The table below lists 16 films with (001) faces with their electron affinity, ionisation energy and band gap. All values were calculated with r2SCAN in VASP. The structures used here come from an earlier relaxation with PBE.

| crystal | crystal structure | film | electron affinity (eV) | ionisation energy (eV) | band gap (eV) |
|---|---|---|---|---|---|
| RbBH4(001) | F-43m | 7.0 Å | 0.524 | 6.88 | 6.36 |
| KF(001) | – | 14 Å, K at the surface | 0.335 | 6.34 | 6.00 |
| Li2CO3(001) | C2/c | 11.5 Å | 0.661 | 6.42 | 5.76 |
| Li2HIO(001) | Pnma | 13.2 Å | 1.668 | 6.06 | 4.39 |
| HfO2(001) | I4_1/amd | 7.9 Å | 1.993 | 6.16 | 4.17 |
| La4Y2O9(001) | C2/m | 8.8 Å | 1.139 | 5.12 | 3.98 |
| ScNbO4(001) | I4_1/a | 8.0 Å | 4.268 | 7.91 | 3.64 |
| SrO(001) | rock salt | 7.8 Å | 0.919 | 3.74 | 2.82 |
| HfTiO4(001) | P2/c | 10.2 Å | 3.731 | 6.34 | 2.61 |
| Si(001) | C2/m | 4.7 Å, H-capped | 3.335 | 5.42 | 2.09 |
| Ag2CO3(001) | P2_1/m | 5.0 Å | 4.205 | 6.01 | 1.81 |
| PbSe(001) | rock salt | 9.3 Å | 3.603 | 4.67 | 1.07 |
| Si3Ge(001) | C2/m | 20.0 Å, H-capped | 3.763 | 4.76 | 1.00 |
| ZnAs(001) | Pbca | 11.5 Å | 4.050 | 4.91 | 0.86 |
| Si2Ge(001) | C2/c | 16.2 Å, H-capped | 3.726 | 4.56 | 0.83 |
| RuP4(001) | P-1 | 11.7 Å | 4.700 | 5.13 | 0.43 |

On the whole, a higher ionisation energy tends to come with a larger band gap. An exception: RuP4(001) has an ionisation energy of 5.13 eV and SrO(001) one of 3.74 eV, so the ionisation energy of RuP4(001) is higher. Even so, the band gap of RuP4(001) (0.43 eV) is smaller than that of SrO(001) (2.82 eV). Of all crystals here, SrO(001) comes out with the lowest ionisation energy, 3.74 eV. At the other end is ScNbO4(001), with 7.91 eV.